## Table of band gaps: crystals that contain indium

This table holds calculated band gaps for 14 crystals that contain indium. The calculations were done in SIESTA at the PBEsol level. The mean atomic mass column needs no calculation, since it follows from the formula alone.

```
crystal      structure  mean atomic mass (u)  band gap (eV)
AlInO3            Imma                  38.0          1.689
LiInSe2          I-42d                  69.9          1.632
Cs2InCuCl6       P-3m1                  65.7          1.101
ScGa2In3N6          Cm                  51.1          0.829
Sc2AlInN4       I4/mmm                  36.0          0.754
GaInAg2S4        I-42m                  66.1          0.433
Al3Ga2InAs6       P3m1                  65.4          0.419
In3AsP2           Pmm2                  80.2          0.209
InCuAu2           P3m1                 143.1          0.000
InAuO             Cmme                 109.3          0.000
In4As3P           Pmm2                  89.4          0.000
InCo4Ge3            R3                  71.1          0.000
InCu2Sb         Pmn2_1                  90.9          0.000
In4AsN3          P-43m                  72.0          0.000
```

If we separate the 3 crystals that contain aluminium from the rest, their mean band gap is 0.954 eV, against 0.382 eV for the rest. In most cases, the crystals with a larger band gap are those with a lower mean atomic mass.

Compare LiInSe2 with Sc2AlInN4. The band gap of LiInSe2 is larger (1.632 eV against 0.754 eV), while its mean atomic mass is higher (69.9 u against 36.0 u), contrary to the tendency. Likewise, In3AsP2 does not follow the tendency when set beside InCo4Ge3. Although In3AsP2 has a larger band gap than InCo4Ge3 (0.209 eV and 0.000 eV), its mean atomic mass is higher, at 80.2 u against 71.1 u for InCo4Ge3.